We calculated the band gap on the k-point mesh and volume per atom of 10 crystals that contain lithium with PBE+U, using VASP. The results are collected in the table. A gap below 0.1 eV counts as zero.

```
crystal     structure  gap on the k-point mesh (eV)  volume per atom (Å³)
LiHf2FeF11       C2/m                          4.26                 13.99
LiCo2BiO4      P4/nmm                          1.37                 13.45
LiYCrO4        P2_1/c                          1.98                 12.98
NaLiFeF4         Imma                          3.30                 12.94
Na2Li2MnO4       Cmcm                          0.51                 12.60
Li2Co3SbO8       R-3m                          2.14                 10.01
Li5MnO4          Aea2                          1.34                 10.00
LiCo5O8          Pmna                          0.84                  9.42
Li3FeNi4O8       C2/m                          0.00                  9.01
Li5CoOF5         Cmmm                          1.09                  8.78
```

At the top of the range for volume per atom was LiHf2FeF11 with 13.99 Å³. At the bottom was Li5CoOF5 with 8.78 Å³. Crystals with a larger band gap on the k-point mesh mostly had a larger volume per atom as well, though not in every case.

An exception to this was found in NaLiFeF4 compared with LiCo2BiO4: 3.30 eV against 1.37 eV for the band gap on the k-point mesh, which is larger for NaLiFeF4, but 12.94 Å³ against 13.45 Å³ for the volume per atom, which is smaller for NaLiFeF4. Likewise, Li5MnO4 had a larger band gap on the k-point mesh than Na2Li2MnO4, 1.34 eV as opposed to 0.51 eV, while the volume per atom of Li5MnO4 was smaller than that of Na2Li2MnO4, 10.00 Å³ as opposed to 12.60 Å³.